## Crystals that contain tellurium compared by formation energy, Poisson's ratio and shear modulus

For 7 crystals that contain tellurium we calculated the formation energy, Poisson's ratio and shear modulus with PET-MAD-S 1.6, running UPET, and the results are summarised below.

```
crystal     structure  formation energy (eV/atom)  Poisson's ratio  shear modulus (GPa)
Cd8Te4SeS3       P3m1                      -0.654            0.374                   12
Cd10Te8SeS         Pm                      -0.604            0.356                   13
Li3SbTe4         Cmmm                      -0.603            0.266                   20
SnTe        rock salt                      -0.284            0.275                   20
Zn3CdTe4        P-43m                      -0.582            0.304                   20
GaCuTe2        P4/mmm                      -0.076            0.300                   28
ZnTe           P6_422                      -0.431            0.261                   31
```

The formation energy generally follows the shear modulus: where one is higher, the other is usually higher. Not every pair fits. ZnTe has a shear modulus of 31 GPa and SnTe one of 20 GPa, yet the formation energy of ZnTe (-0.431 eV/atom) is lower than that of SnTe (-0.284 eV/atom). Splitting the table, the 3 crystals that contain cadmium give a mean shear modulus of 15 GPa, the remainder 25 GPa. The shear modulus ranges from 12 GPa for Cd8Te4SeS3 to 31 GPa for ZnTe.